### Mean nearest-neighbour distance and density of crystals of space group R-3m that contain selenium

Values of mean nearest-neighbour distance and density for 8 crystals of space group R-3m that contain selenium are given below. They were calculated with VASP at the rev-vdW-DF2 level. Mean atomic mass comes from the chemical formula, not from the calculations.

| crystal | mean nearest-neighbour distance (Å) | mean atomic mass (u) | density (g/cm³) |
|---|---|---|---|
| AlSiSe | 2.420 | 45 | 3.1 |
| MgGa2Se4 | 2.435 | 69 | 4.6 |
| PtSe | 2.460 | 137 | 11.4 |
| GeSe2 | 2.588 | 77 | 5.5 |
| HfSe2 | 2.675 | 112 | 7.3 |
| GeBi2Se4 | 2.814 | 115 | 7.5 |
| ScTlSe2 | 2.860 | 102 | 6.6 |
| Bi4Te5Se | 3.100 | 155 | 7.6 |

A higher mean atomic mass tends to go with a larger mean nearest-neighbour distance. This is a tendency, not a strict rule. PtSe and ScTlSe2 go against this tendency. PtSe has the higher mean atomic mass of the two (137 u against 102 u). Yet its mean nearest-neighbour distance is smaller: 2.460 Å against 2.860 Å. Bi4Te5Se has the largest mean nearest-neighbour distance in the table, at 3.100 Å. AlSiSe has the smallest, at 2.420 Å.